Defect formation energy, maximum shift of a host atom and maximum atomic spin moment for point defects in crystals that contain titanium

The table lists defect formation energy, maximum shift of a host atom and maximum atomic spin moment for 11 point defects in crystals that contain titanium. I calculated all values with PBE in the unnamed code.

\begin{tabular}{lrrrrr}
\hline
crystal & crystal structure & defect & defect formation energy (eV) & max. shift of a host atom (Å) & max. spin moment of an atom (μB) \\
\hline
Ti2N2O & Cmc2\_1 & N interstitial, cell of 31 atoms & 2.5 & 0.67 & 0.137 \\
Ti2VWO8 & Cmm2 & O vacancy (site 1 of 4), cell of 23 atoms & 4.8 & 0.40 & 1.512 \\
TiO2 & Pnnm & O vacancy, +1.5\% biaxial strain in the (100) plane, cell of 47 atoms & -0.3 & 0.36 & 0.225 \\
Zr3TiO8 & I-42m & Li interstitial, cell of 25 atoms & 0.7 & 0.30 & 0.439 \\
Zr2HfTiSi4O16 & C2 & Si vacancy (site 1 of 3), cell of 23 atoms & 12.9 & 0.27 & 0.633 \\
Ti4Co7Ge6 & Im-3m & Co-on-Ge antisite, cell of 34 atoms & 1.3 & 0.26 & 1.534 \\
HfTiO4 & Cm & O vacancy (next to 3 Ti), cell of 35 atoms & 4.8 & 0.24 & 0.179 \\
La4Ti3O12 & R-3 & H interstitial, cell of 39 atoms & 1.1 & 0.23 & 0.175 \\
Ti2CoIr & P4/mmm & Co vacancy, cell of 31 atoms & 1.3 & 0.12 & 1.193 \\
YTiSi & P4/nmm & Si vacancy, cell of 23 atoms & 3.2 & 0.04 & 0.351 \\
TiIr2RuO8 & Pmmm & Ru-on-Ir antisite (site 2 of 2), cell of 24 atoms & -0.7 & 0.02 & 0.216 \\
\hline
\end{tabular}

In this table the defect formation energy does not follow the maximum shift of a host atom in any clear way. The N interstitial in Ti2N2O has the largest maximum shift of a host atom in the table, 0.67 Å. The Ru-on-Ir antisite in TiIr2RuO8 has the smallest, 0.02 Å. All defects here are neutral. Their energies refer to exchange of atoms with the pure elements.